**How crystals that contain tantalum compare: effective hole mass, minimum direct gap, mean nearest-neighbour distance and density**

Below are calculated effective hole mass, minimum direct gap, mean nearest-neighbour distance and density for 6 crystals that contain tantalum. The calculations used PBEsol and ran in VASP.

```
crystal,structure,hole mass (mₑ),minimum direct gap (eV),mean nearest-neighbour distance (Å),density (g/cm³)
TaBiSb2O10,Amm2,3.02,1.1,1.918,5.5
Lu3Y3Ta2O14,C2,1.77,3.6,2.079,8.1
Li16Ta2P8O,R-3,1.15,1.9,2.334,2.9
TaCoSn2O6,Fm-3m,1.04,0.7,2.069,8.2
TaPb2PO6,Amm2,0.87,1.7,1.894,8.5
TaAlPb2O6,P4/mmm,0.46,1.4,2.083,9.8
```

TaAlPb2O6 has the highest density in the table, at 9.8 g/cm³. Li16Ta2P8O has the lowest, at 2.9 g/cm³. Crystals with a higher density mostly have a smaller effective hole mass. The rule is not strict, though. TaBiSb2O10 and Li16Ta2P8O go against the trend. The density is 5.5 g/cm³ for TaBiSb2O10 and 2.9 g/cm³ for Li16Ta2P8O. But the effective hole mass is 3.02 mₑ for TaBiSb2O10 and 1.15 mₑ for Li16Ta2P8O, so it is larger for TaBiSb2O10.